Results: band gap, isotopically pure lattice thermal conductivity at 300 K and minimum optical phonon frequency of crystals of space group I-4m2

This section reports the band gap, isotopically pure lattice thermal conductivity at 300 K and minimum optical phonon frequency of 6 crystals of space group I-4m2. The values were calculated with VASP, using PBEsol.

```
crystal     band gap (eV)  lattice thermal conductivity at 300 K, single isotopes (W/(m K))  min. optical phonon at Γ (cm⁻¹)
Al2GaP2N             0.35                                                                26                              103
Al2GaN3              3.14                                                               122                              211
In2CuAsTe2           0.00                                                                 9                               42
Cd3TeSe2             0.39                                                                 4                               36
AlGa2N3              2.41                                                               124                              172
Ga3In2Sb5            0.00                                                                10                               25
```

The 3 crystals that contain aluminium have a mean band gap of 1.97 eV, against 0.13 eV for the rest. When the crystals are compared in pairs, the one with the larger band gap usually also has the higher minimum optical phonon frequency. A counterexample is Cd3TeSe2, whose band gap (0.39 eV) is larger than that of Al2GaP2N (0.35 eV) but whose minimum optical phonon frequency (36 cm⁻¹) is lower than the value for Al2GaP2N (103 cm⁻¹).